The table below lists the distance to the site's neighbours and change in volume per atom of 13 point defects in crystals that contain arsenic, as calculated with PET-OMat-S in UPET.

```
crystal      crystal structure                                                             defect  mean distance to neighbours (Å)  change in volume (%)
AlGa3Sb3As                P3m1                                                           8.33% Se                             2.66                 -0.84
Sr2AsF                  P4/mmm  Te-doped, −3% biaxial strain in the (001) plane, cell of 32 atoms                             3.36                  1.23
AlTlAsP                   P3m1                                                             25% Sn                             2.91                  2.30
CdAs2                   I4_122                                         In-doped, cell of 24 atoms                             2.81                  1.67
KMn2As2                 I4/mmm                                         Cu-doped, cell of 25 atoms                             2.45                 -0.55
Li2MnCoAs2               P-4m2                                         Ga-doped, cell of 24 atoms                             2.72                  0.02
NbAs2                   I4/mmm                                                           11.1% Ti                             2.81                 -0.27
InAs                  wurtzite                                                           4.17% Si                             2.59                 -0.24
FeMoAs2                 Pmn2_1                                                              25% W                             2.57                  0.15
In2AsN                     R3m                   7.14% Cd, −2% biaxial strain in the (0001) plane                             2.40                  0.31
GaAlAs2                     Cm                                         Mg-doped, cell of 24 atoms                             2.56                  1.32
Na2Mn2SbAs                P4mm                                         Zr-doped, cell of 24 atoms                             2.89                 -2.04
Al2Ga3As2P3                 Cm                                                           16.7% Hg                             2.61                  2.03
```

Within this set, the largest distance to the site's neighbours belongs to Te-doped Sr2AsF (3.36 Å), while the smallest distance to the site's neighbours is found for In2AsN with 7.14% Cd (2.40 Å). The table offers no clear connection between the change in volume per atom of a crystal and its distance to the site's neighbours.